# Computed mean nearest-neighbour distance and density of crystals that contain cobalt

We calculate the mean nearest-neighbour distance and density of 9 crystals that contain cobalt with MEAM, using LAMMPS, and collect the results in the table below. The mean atomic mass does not come from the calculations. It follows from the formula.

| crystal | structure | mean atomic mass (u) | mean nearest-neighbour distance (Å) | density (g/cm³) |
|---|---|---|---|---|
| Al4Co | R-3m | 33.37 | 2.584 | 3.7 |
| TiCo3 | Cu3Au type | 56.17 | 2.549 | 8.0 |
| FeCoNi2 | Pmm2 | 58.04 | 2.500 | 8.6 |
| Co6Cu | R-3m | 59.59 | 2.497 | 8.8 |
| CoNi4 | I4/m | 58.74 | 2.492 | 8.9 |
| FeCoNi6 | Cmmm | 58.37 | 2.486 | 8.7 |
| Al7Co2Ni5 | P2/m | 42.87 | 2.461 | 6.0 |
| Fe3Co | Cmmm | 56.62 | 2.458 | 8.1 |
| MnFe2Co | C2/m | 56.39 | 2.440 | 8.0 |

Sorting by density, we find that the mean atomic mass mostly rises along with it. A comparison of CoNi4 and Co6Cu runs against this tendency. CoNi4 has the higher density of the two (8.9 g/cm³ against 8.8 g/cm³), while its mean atomic mass (58.74 u) is lower than that of Co6Cu (59.59 u). The density follows from two numbers: the mean atomic mass in u and the volume per atom in Å³. Their quotient, multiplied by 1.6605, is the density in g/cm³. The density spans from 3.7 g/cm³ for Al4Co to 8.9 g/cm³ for CoNi4.